Using Quantum ESPRESSO and PBEsol, we obtained the transverse speed of sound and longitudinal speed of sound of 8 crystals that contain potassium, listed in the table that follows.

| crystal | structure | transverse speed of sound (km/s) | longitudinal speed of sound (km/s) |
|---|---|---|---|
| KNa | CsCl type | 1.487 | 2.90 |
| KLiBr2 | P4/mmm | 1.882 | 3.37 |
| RbKCl2 | P4/mmm | 1.916 | 3.47 |
| K3AgCl4 | Pm-3m | 1.975 | 3.72 |
| KBrO3 | R3m | 2.069 | 3.44 |
| CsK3H4 | Pm-3m | 2.112 | 3.50 |
| K3LiF4 | Pm-3m | 2.878 | 5.13 |
| K2TaNbO6 | Fm-3m | 4.601 | 7.86 |

As a rule, though not a strict one, the transverse speed of sound increases along with the longitudinal speed of sound. Compare RbKCl2 and KBrO3. RbKCl2 has the higher longitudinal speed of sound, 3.47 km/s against 3.44 km/s, yet the transverse speed of sound of RbKCl2, at 1.916 km/s, is lower than the 2.069 km/s of KBrO3. The transverse speed of sound is highest for K2TaNbO6 (4.601 km/s) and lowest for KNa (1.487 km/s).